Surface energy and mean nearest-neighbour distance across films that contain tin, computed values

For 14 films that contain tin we computed the surface energy and mean nearest-neighbour distance with PET-MAD-S 1.6 in UPET, and the results are collected in the table.

\begin{tabular}{lrrrr}
\hline
crystal & crystal structure & film & surface energy (J/m²) & mean nearest-neighbour distance (Å) \\
\hline
Sn2SeS(100) & Pmn2\_1 & 6.2 Å & 0.506 & 2.56 \\
Si3Ge3SnC(010) & Cm & 9.6 Å & 1.232 & 2.16 \\
GeSn5C4(11-20) & R3m & 3.7 Å & 0.947 & 2.11 \\
CuAuSnBi(11-20) & P3m1 & 8.9 Å & 0.690 & 2.68 \\
LiMgPdSn(110) & F-43m & 9.1 Å & 0.932 & 2.71 \\
Ag3Sn(100) & Pmmn & 4.9 Å & 0.681 & 2.93 \\
LiCdSn(11-20) & P6\_3/mmc & 9.6 Å & 0.526 & 2.92 \\
GeSnO4(100) & Cmmm & 9.7 Å & 1.364 & 1.90 \\
ZnSnTeC(11-20) & R3m & 7.6 Å & 0.615 & 2.18 \\
Sc2SnO5(001) & Cmcm & 15.7 Å & 1.529 & 2.00 \\
ZnSnO3(11-20) & R3c & 8.0 Å & 1.573 & 1.97 \\
SnSiO4(100) & Pmn2\_1 & 7.4 Å & 1.637 & 1.81 \\
Li2SnN2(11-20) & P-3m1 & 8.1 Å & 1.573 & 2.06 \\
CdSnAs2(11-20) & R-3m & 6.0 Å & 0.610 & 2.70 \\
\hline
\end{tabular}

Among these crystals, Sn2SeS(100) has the lowest surface energy, 0.506 J/m², while SnSiO4(100) has the highest surface energy, 1.637 J/m². A lower surface energy is usually found in the crystals with a larger mean nearest-neighbour distance, although not in every case. An example that breaks the trend is Ag3Sn(100), which has a larger mean nearest-neighbour distance than Sn2SeS(100) (2.93 Å and 2.56 Å) but a surface energy that is higher (0.681 J/m² and 0.506 J/m²). With nearly equal mean nearest-neighbour distance (2.16 Å and 2.18 Å), Si3Ge3SnC(010) and ZnSnTeC(11-20) still end up with quite different values of the surface energy, 1.232 J/m² and 0.615 J/m². Averaged over the 4 crystals that contain oxygen, the surface energy is 1.526 J/m². For the remaining crystals the average is 0.831 J/m².